The table lists the refractive index at 589 nm, onset of strong absorption, refractive index at 193 nm and extinction coefficient at 193 nm of 6 crystals of four elements, calculated with SCAN+rVV10 in VASP. The calculations used structures previously relaxed with r2SCAN.

| crystal | structure | refractive index at 589 nm | onset of absorption above 10 per μm (eV) | refractive index at 193 nm | extinction coefficient at 193 nm |
|---|---|---|---|---|---|
| CuCSN | P6_3mc | 2.4 | 3.295 | 1.617 | 0.7 |
| CuSeCN | P6_3mc | 2.5 | 3.396 | 1.764 | 0.7 |
| CuCNO | P6_3mc | 2.2 | 3.388 | 1.782 | 1.0 |
| CuTeCN | P6_3mc | 2.6 | 2.969 | 1.962 | 1.1 |
| CaAu2SiS4 | I222 | 2.8 | 2.962 | 2.155 | 1.6 |
| CaAg2SiS4 | I222 | 2.8 | 2.856 | 2.220 | 1.7 |

The refractive index at 193 nm ranges from 1.617 for CuCSN to 2.220 for CaAg2SiS4. Where the extinction coefficient at 193 nm is higher, the refractive index at 193 nm is usually higher as well.